Table of densities of states near the Fermi level for crystals of space group P-6m2

For 14 crystals of space group P-6m2, the table gives the densities of states near the Fermi level as calculated with PBEsol using GPAW. Structural relaxation preceded these calculations and used PBE. The column of mean atomic mass is taken from the formula of each crystal.

| crystal | mean atomic mass (u) | DOS within 0.2 eV of the Fermi level (states/eV per atom) |
|---|---|---|
| PdPt5 | 180 | 1.926 |
| Ni4SiGe | 56 | 0.604 |
| Cu6PtIr | 96 | 0.592 |
| ZrMoCS | 58 | 0.500 |
| Nb3GeS4O | 55 | 0.456 |
| Al2NiAgSn2 | 76 | 0.371 |
| Be3InBi2P | 84 | 0.361 |
| Be3TlBi2P | 97 | 0.360 |
| InCu3AgBi | 104 | 0.335 |
| Li4InGe | 36 | 0.327 |
| InAu4Ge | 163 | 0.325 |
| Cu6AgPt | 86 | 0.290 |
| Be3GaBi2P | 78 | 0.262 |
| Be3AlBi2P | 72 | 0.241 |

No clear link between the mean atomic mass and the density of states near the Fermi level appears in these data. At 1.926 states/eV per atom, the density of states near the Fermi level of PdPt5 is the highest in the table. That of Be3AlBi2P, at 0.241 states/eV per atom, is the lowest.